The table holds 7 films that contain tin with their minimum direct gap, electron affinity, surface energy relative to the bulk and H2 and ionisation energy, all calculated with PBE using Quantum ESPRESSO 7.5.

| crystal | crystal structure | film | minimum direct gap (eV) | electron affinity (eV) | surface energy against bulk and H2 (J/m²) | ionisation energy (eV) |
|---|---|---|---|---|---|---|
| GeSn(10-10) | P-3m1 | 3.8 Å, H-capped | 0.4 | 4.199 | 0.28 | 4.571 |
| SiGeSn2(110) | C2/m | 12.2 Å, H-capped | 0.8 | 3.988 | 0.42 | 4.755 |
| SiSn(010) | Imm2 | 3.7 Å, H-capped | 1.7 | 3.396 | 0.19 | 5.050 |
| Si2Ge3Sn(11-20) | P3m1 | 6.1 Å, H-capped | 1.5 | 3.396 | 0.17 | 4.746 |
| Si3Sn(11-20) | P3m1 | 8.1 Å, H-capped | 1.9 | 3.273 | 0.10 | 4.780 |
| Ge3Sn(11-20) | P3m1 | 4.2 Å, H-capped | 2.7 | 2.924 | 0.31 | 5.335 |
| SnC(110) | zinc blende | 9.0 Å, H-capped | 1.8 | 2.779 | −0.24 | 4.544 |

- Of all rows, Ge3Sn(11-20) shows the largest minimum direct gap, at 2.7 eV. The smallest minimum direct gap belongs to GeSn(10-10), at 0.4 eV.
- The minimum direct gap and the electron affinity tend to move in opposite directions in this table, although a few rows break the pattern.
- Compare Si3Sn(11-20) and SnC(110). The minimum direct gap of Si3Sn(11-20) is larger (1.9 eV against 1.8 eV), and still its electron affinity is larger (3.273 eV against 2.779 eV).